### Gap between filled and empty levels and maximum atomic spin moment of point defects in crystals that contain manganese

The table lists gap between filled and empty levels and maximum atomic spin moment for 8 point defects in crystals that contain manganese. All values were calculated with PBEsol in VASP 6.6.1.

```
crystal     crystal structure                                               defect  gap between filled and empty levels (eV)  max. spin moment of an atom (μB)
Li2MnO2                 P-3m1                                                25% N                                     0.000                             4.408
CsKMnH6                 F-43m                          H vacancy, cell of 35 atoms                                     0.738                             3.499
MnCdTeSe                   Cm                           Sb-doped, cell of 32 atoms                                     0.000                             4.085
MgMnS3                    R-3                            V-doped, cell of 30 atoms                                     0.055                             2.658
Li3MnO2F2                Cmmm                           Ni-doped, cell of 32 atoms                                     0.119                             3.477
KMnF3        cubic perovskite                           Cs-doped, cell of 40 atoms                                     2.433                             4.477
Li2MgMn3O8               R-3m  O vacancy (next to 1 Li and 3 Mn), cell of 27 atoms                                     0.000                             2.779
Mg3MnO4                 Pm-3m                           Cr-doped, cell of 32 atoms                                     0.000                             4.248
```

For Li2MnO2 with 25% N the maximum atomic spin moment is 4.408 μB, and for Cs-doped KMnF3 it is 4.477 μB. These are close. The gap between filled and empty levels is 0.000 eV and 2.433 eV, which is a clear difference. In this table, the maximum atomic spin moment and the gap between filled and empty levels show no clear relation. Averaged over the 4 crystals that contain oxygen, the gap between filled and empty levels is 0.030 eV. Averaged over the others, it is 0.806 eV.